Point defects in crystals that contain magnesium: maximum gap near the Fermi level, maximum shift of a host atom, outward shift of the neighbours and defect formation energy

The rows hold 11 point defects in crystals that contain magnesium. Their maximum gap near the Fermi level, maximum shift of a host atom, outward shift of the neighbours and defect formation energy are calculated values, obtained with r2SCAN in the unnamed code.

```
crystal      crystal structure                                               defect  max. gap near the Fermi level (eV)  max. shift of a host atom (Å)  mean outward shift of neighbours (Å)  defect formation energy (eV)
MgZnO2                   P-4m2                  Mg-on-Zn antisite, cell of 64 atoms                                2.60                            0.0                                -0.012                        -2.377
Mg3BN3                  P4/mmm           Mg vacancy (4-fold site), cell of 55 atoms                                0.23                            0.1                                 0.090                         4.755
Mg2SnS3                   Immm                         Sn vacancy, cell of 29 atoms                                1.41                            0.2                                 0.037                        -0.307
Mg3Zn5O8                    Cm            O vacancy (site 4 of 6), cell of 31 atoms                                2.33                            0.2                                -0.186                         4.234
MgIn2O4                 spinel                          O vacancy, cell of 27 atoms                                1.34                            0.3                                 0.011                         4.808
Mg2Zn5O7                   R3m            O vacancy (site 3 of 7), cell of 41 atoms                                1.73                            0.3                                -0.203                         4.124
MgS                       P3m1           Mg vacancy (site 3 of 8), cell of 63 atoms                                3.04                            0.3                                 0.223                         6.371
Mg2ZnCdO4               P4/mmm  O vacancy (next to 2 Cd and 4 Mg), cell of 31 atoms                                1.74                            0.7                                -0.085                         4.484
Mg3Cd3Te2S4                 Pm  S vacancy (next to 3 Cd and 1 Mg), cell of 23 atoms                                0.99                            0.7                                -0.163                         3.179
Mg2Zn4Te5Se               P3m1           Te vacancy (site 4 of 5), cell of 35 atoms                                1.42                            1.1                                -0.087                         3.497
MgZn4Te5                   R3m           Te vacancy (site 4 of 5), cell of 29 atoms                                1.85                            1.2                                -0.029                         3.306
```

No clear link between maximum shift of a host atom and maximum gap near the Fermi level appears here. The Mg vacancy in MgS has the largest maximum gap near the Fermi level in the table, 3.04 eV. The Mg vacancy in Mg3BN3 has the smallest maximum gap near the Fermi level, 0.23 eV. The defects are neutral. Their energies are for atoms exchanged with the pure elements.